Mean nearest-neighbour distance, density and band gap across crystals of space group P31m

For 7 crystals of space group P31m, the mean nearest-neighbour distance, density and band gap were calculated with PBE, using VASP. The results are collected in the table that follows. The mean atomic mass in the table is not a result of the calculations. It follows directly from the chemical formula.

| crystal | mean atomic mass (u) | mean nearest-neighbour distance (Å) | density (g/cm³) | band gap (eV) |
|---|---|---|---|---|
| Hg6Te3SeS2 | 144 | 2.69 | 7.36 | 0.000 |
| Ga6Sb3AsP2 | 77 | 2.49 | 4.94 | 0.000 |
| TaNbN2 | 75 | 2.09 | 10.85 | 0.000 |
| HfAlN | 73 | 2.12 | 9.05 | 0.000 |
| Zn5CdO6 | 45 | 2.02 | 5.66 | 0.446 |
| ZrAlN | 44 | 2.13 | 5.34 | 0.000 |
| TiAlN | 30 | 2.04 | 4.18 | 0.000 |

The spread in mean nearest-neighbour distance is bounded by Zn5CdO6, at 2.02 Å, and Hg6Te3SeS2, at 2.69 Å. Read row by row, the table suggests that the mean atomic mass mostly follows the mean nearest-neighbour distance upward. The tendency does not hold everywhere. For ZrAlN, the mean nearest-neighbour distance is 2.13 Å, above the 2.09 Å of TaNbN2, but the mean atomic mass of ZrAlN, 44 u, is lower than that of TaNbN2, 75 u. The sequence TiAlN 2.04 Å, ZrAlN 2.13 Å, HfAlN 2.12 Å exchanges one element for the next one down its group, but the mean nearest-neighbour distance changes direction along the way.

With PBE, calculated band gaps usually come out smaller than experiment shows. PBE usually gives volumes slightly larger than those measured, and therefore densities that are slightly too low.